Films that contain silicon, band gap and ionisation energy

Values for band gap and ionisation energy of 14 films that contain silicon come from HSE06@PBE calculations run in GPAW. Geometries come from an earlier relaxation with PBE.

\begin{tabular}{lrrrr}
\hline
crystal & crystal structure & film & band gap (eV) & ionisation energy (eV) \\
\hline
SiO2(100) & P4\_12\_12 & 5.1 Å & 7.5 & 9.9 \\
Y2Si2O7(110) & C2/m & 10.8 Å & 5.9 & 7.6 \\
Si2CN4(100) & Aea2 & 5.5 Å & 4.9 & 7.3 \\
SiGeO4(100) & Cmmm & 6.1 Å & 4.9 & 9.6 \\
Si2N2O(010) & Cmc2\_1 & 8.3 Å & 4.4 & 7.5 \\
LaNbSi2O8(100) & I-4m2 & 6.9 Å & 4.4 & 8.3 \\
SnSiO4(110) & I4\_1/amd & 7.0 Å & 3.3 & 9.2 \\
Si3N4(0001) & P6\_3/m & 7.3 Å & 3.3 & 6.7 \\
MgSiN2(11-20) & P3m1 & 9.3 Å & 3.0 & 5.7 \\
Si2Ge(001) & C2/m & 3.8 Å, H-capped & 2.7 & 5.4 \\
Lu2Si3N4O3(100) & P-42\_1m & 11.4 Å & 2.7 & 5.6 \\
SiGe3(10-10) & P6\_3mc & 3.5 Å, H-capped & 2.4 & 5.3 \\
Si3Ge2(100) & C2/m & 11.4 Å, H-capped & 1.7 & 5.0 \\
SiSnC2(11-20) & P3m1 & 8.4 Å & 1.0 & 5.3 \\
\hline
\end{tabular}

The highest ionisation energy belongs to SiO2(100) (9.9 eV) and the lowest to Si3Ge2(100) (5.0 eV). A larger band gap usually goes with a higher ionisation energy. Si2CN4(100) and SnSiO4(110) go against this: Si2CN4(100) has the larger band gap (4.9 eV vs 3.3 eV), yet its ionisation energy is lower (7.3 eV vs 9.2 eV). The 7 crystals that contain oxygen have a mean ionisation energy of 8.2 eV, the others 5.8 eV.